Crystals of four elements: volume per atom and bulk modulus

The table below lists the volume per atom and bulk modulus of 8 crystals of four elements, as calculated with PBE in CP2K.

| crystal | structure | volume per atom (Å³) | bulk modulus (GPa) |
|---|---|---|---|
| HfTiCN | P4/mmm | 10.95 | 258 |
| MgCdSn2O6 | R3 | 12.84 | 124 |
| Sc2InBiN4 | P4/mmm | 13.50 | 155 |
| Ba2ZrSnO6 | P4/mmm | 15.17 | 136 |
| Al6SbAs3P2 | P31m | 23.65 | 68 |
| Al6Sb3As2P | P31m | 26.36 | 58 |
| ZnCdHgTe3 | P3m1 | 34.47 | 38 |
| Cs2Pb2I3Br3 | Pmmm | 48.72 | 16 |

As a rule, though with some exceptions, the crystals with a higher bulk modulus are those with a smaller volume per atom. Sc2InBiN4 departs from this trend. Its bulk modulus is higher than that of MgCdSn2O6 (155 GPa against 124 GPa), yet its volume per atom is larger (13.50 Å³ against 12.84 Å³). The volume per atom is largest for Cs2Pb2I3Br3, at 48.72 Å³, and smallest for HfTiCN, at 10.95 Å³.